**Mean nearest-neighbour distance, effective hole mass, effective electron mass and minimum direct gap of crystals that contain sulfur**

I ran r2SCAN+D3(BJ) calculations in the unnamed plane-wave code for 7 crystals that contain sulfur. The table gives the resulting mean nearest-neighbour distance, effective hole mass, effective electron mass and minimum direct gap for each of them.

| crystal | mean nearest-neighbour distance (Å) | hole mass (mₑ) | electron mass (mₑ) | minimum direct gap (eV) |
|---|---|---|---|---|
| BiSbTe2S (R3m) | 2.9608 | 0.33 | 0.52 | 0.4 |
| Bi2TeS2 (R-3m) | 2.8420 | 0.94 | 0.19 | 1.5 |
| In4Te2SeS (P3m1) | 2.7092 | 0.18 | 0.11 | 0.5 |
| Ga4TeSeS2 (P3m1) | 2.4282 | 0.27 | 0.19 | 0.9 |
| Zn2AlCuS4 (I-42m) | 2.2767 | 0.76 | 0.22 | 2.3 |
| ZnGa2S4 (R-3m) | 2.2699 | 0.87 | 0.22 | 1.7 |
| V2Pd3S8 (P-3m1) | 2.1796 | 1.11 | 0.88 | 1.5 |

No crystal in the table has a mean nearest-neighbour distance above that of BiSbTe2S (2.9608 Å) or below that of V2Pd3S8 (2.1796 Å). I see a tendency for minimum direct gap and mean nearest-neighbour distance to move in opposite directions, with some exceptions. Compare Zn2AlCuS4 with V2Pd3S8: with minimum direct gap values of 2.3 eV and 1.5 eV, the minimum direct gap of Zn2AlCuS4 is larger. Its mean nearest-neighbour distance, however, is larger, at 2.2767 Å against 2.1796 Å.